In this example we computed the lattice parameter b and volume per atom of 7 crystals of space group Amm2 that contain selenium. Every calculation used HSE06 and was run in VASP.

```
crystal         b (Å)  volume per atom (Å³)
CdCu2SnSe2S2   8.1256                23.099
Zn4AlGaAg2Se8  8.2611                23.978
Mg3ZnTeSe2S    8.4313                26.182
ZnCd3Se3S      8.4675                26.586
ZnCd3TeSe2S    8.6170                28.046
ZnHg3TeSe2S    8.6508                28.449
GaInCd4Ag2Se8  8.6623                27.835
```

- The largest lattice parameter b in the table belonged to GaInCd4Ag2Se8, with 8.6623 Å, and the smallest to CdCu2SnSe2S2, with 8.1256 Å.
- When we sorted the crystals by volume per atom, the lattice parameter b mostly rose along with it: where the volume per atom was larger, the lattice parameter b was usually larger too.
- Not all crystals followed this. Compared with GaInCd4Ag2Se8, ZnCd3TeSe2S had a larger volume per atom, 28.046 Å³ against 27.835 Å³, and still a smaller lattice parameter b, 8.6170 Å against 8.6623 Å.
- The mean lattice parameter b was 8.5664 Å for the 3 crystals that contain tellurium and 8.3791 Å for all the others.